Calculations with PBE, run in VASP 6.6.1, supply the work function, density of states near the Fermi level and surface energy of the 10 films that contain carbon in the table.

| crystal | crystal structure | film | work function (eV) | DOS within 0.2 eV of the Fermi level (states/eV per atom) | surface energy (J/m²) |
|---|---|---|---|---|---|
| Y2C(11-20) | R-3m | 3.6 Å | 2.64 | 0.931 | 1.09 |
| ZrTiC2(110) | P4/mmm | 11.4 Å | 4.11 | 0.210 | 1.45 |
| HfC(001) | rock salt | 16.3 Å | 4.12 | 0.125 | 1.72 |
| HfTiC(100) | Cmmm | 10.6 Å | 3.44 | 0.820 | 2.19 |
| TiNbAlC(11-20) | P-6m2 | 6.2 Å | 3.41 | 0.686 | 2.52 |
| Zr3NbC4(11-20) | R-3m | 8.2 Å | 3.41 | 0.314 | 3.08 |
| Hf2TiWC4(010) | C2/m | 7.9 Å | 3.61 | 0.308 | 3.12 |
| Zr4TiC5(100) | C2/m | 19.0 Å | 3.45 | 0.305 | 3.53 |
| HfTaC2(11-20) | R-3m | 4.8 Å | 3.85 | 0.506 | 3.59 |
| TiC(110) | rock salt | 4.6 Å | 4.02 | 0.517 | 3.68 |

A larger work function usually goes with a lower density of states near the Fermi level, although the trend is not strict. Compare TiC(110) with Zr4TiC5(100): the work function of TiC(110), 4.02 eV, exceeds that of Zr4TiC5(100), 3.45 eV, yet the density of states near the Fermi level of TiC(110), 0.517 states/eV per atom, is higher than the 0.305 states/eV per atom of Zr4TiC5(100).